The table lists ionisation energy, band gap and electron affinity for 8 films that contain selenium. All values were calculated with HISS+SOC in the unnamed plane-wave code. Before these calculations, the crystal structures had been relaxed with another method, HSE06.

| crystal | crystal structure | film | ionisation energy (eV) | band gap (eV) | electron affinity (eV) |
|---|---|---|---|---|---|
| Mg2ZnSe2S(100) | Cmc2_1 | 6.2 Å | 6.72 | 3.9 | 2.805 |
| ScInSe2(11-20) | R3m | 3.8 Å | 6.14 | 2.9 | 3.217 |
| Zn4CdTeSe4(11-20) | R3m | 6.1 Å | 6.24 | 2.8 | 3.395 |
| Bi2SeO6(110) | Ccce | 8.0 Å | 8.06 | 4.2 | 3.839 |
| GaCdSbSe(11-20) | R3m | 6.5 Å | 5.65 | 1.6 | 4.022 |
| SrAgBiSe3(010) | P2_1/m | 6.3 Å | 5.36 | 1.3 | 4.109 |
| Ag2SnSeS2(100) | Cmc2_1 | 18.3 Å | 6.21 | 2.0 | 4.249 |
| Ag2SnTe2Se(010) | Cmc2_1 | 20.1 Å | 5.41 | 1.0 | 4.460 |

The largest band gap belongs to Bi2SeO6(110) (4.2 eV). The smallest band gap belongs to Ag2SnTe2Se(010) (1.0 eV). As a rule, a larger band gap goes with a higher ionisation energy. Some crystals may not follow it. ScInSe2(11-20) goes against this. Its band gap is larger than that of Zn4CdTeSe4(11-20), 2.9 eV against 2.8 eV. Yet its ionisation energy is lower: 6.14 eV against 6.24 eV.